Table of density of states near the Fermi level and mean nearest-neighbour distance for crystals that contain carbon

For 17 crystals that contain carbon, the density of states near the Fermi level and mean nearest-neighbour distance were calculated with PBE, using ABINIT, and are given in the following table.

```
crystal    structure  DOS within 0.2 eV of the Fermi level (states/eV per atom)  mean nearest-neighbour distance (Å)
ZrHf2CN2        P3m1                                                      0.279                                 2.27
TiC          WC type                                                      0.205                                 2.21
Ta2VCN2         Amm2                                                      0.211                                 2.01
ZrHf4C5       I4/mmm                                                      0.135                                 2.32
Zr2NbCN2        P3m1                                                      0.334                                 2.26
TiAlWC           R3m                                                      0.610                                 2.28
WMo2C3         P-6m2                                                      0.196                                 2.20
YNi2B2C       I4/mmm                                                      0.478                                 1.86
ZnCo3C         Pm-3m                                                      0.767                                 2.02
Ti4WC5          R-3m                                                      0.246                                 2.16
In2CO          P-6m2                                                      0.137                                 2.26
Si5C            P3m1                                                      0.098                                 2.14
Mn3GaC         Pm-3m                                                      0.779                                 2.06
NbC        rock salt                                                      0.374                                 2.24
Ti4ZnPbC2      P-6m2                                                      0.490                                 2.34
Hf2TiC3        P-3m1                                                      0.146                                 2.27
Ti4ZnGaC2      P-6m2                                                      0.597                                 2.30
```

With respect to the density of states near the Fermi level, the extremes are Mn3GaC at 0.779 states/eV per atom and Si5C at 0.098 states/eV per atom. Within this table, the mean nearest-neighbour distance and the density of states near the Fermi level show no clear relation.